Table of band gap, bulk modulus and Young's modulus for crystals that contain magnesium

11 crystals that contain magnesium were calculated with PBE in the unnamed code. The table gives their band gap, bulk modulus and Young's modulus.

```
crystal             band gap (eV)  bulk modulus (GPa)  Young's modulus (GPa)
La4MgZn3 (Im-3m)              0.0                42.4                     59
Li4MgHg3 (Im-3m)              0.0                30.9                     42
Mg3In (Cu3Au type)            0.0                39.1                     48
YMg (CsCl type)               0.0                41.4                     52
Mg4Si3SnN8 (P3m1)             0.8               137.2                    184
MgZn2Cd2S5 (R3m)              1.5                58.3                     59
MgCu2SiS4 (Pmn2_1)            1.6                72.7                     77
Mg2Al3InS8 (R-3m)             1.8                74.7                     85
MgZnO2 (Pmc2_1)               2.0               121.3                    118
MgGa2O4 (spinel)              3.1               162.5                    196
MgBe3O4 (P3m1)                4.7               170.0                    205
```

Averaged over the 3 crystals that contain oxygen, the band gap is 3.3 eV. The remaining entries average 0.7 eV. A larger band gap tends to go with a higher bulk modulus in this set. Compare MgCu2SiS4 with Mg4Si3SnN8: band gap 1.6 eV and 0.8 eV, bulk modulus 72.7 GPa and 137.2 GPa. Here the larger band gap comes with the lower bulk modulus.

The band gaps here come from PBE, which usually gives values smaller than those measured. Whether every crystal here can actually be made is not settled by these calculations, and some are known only on paper.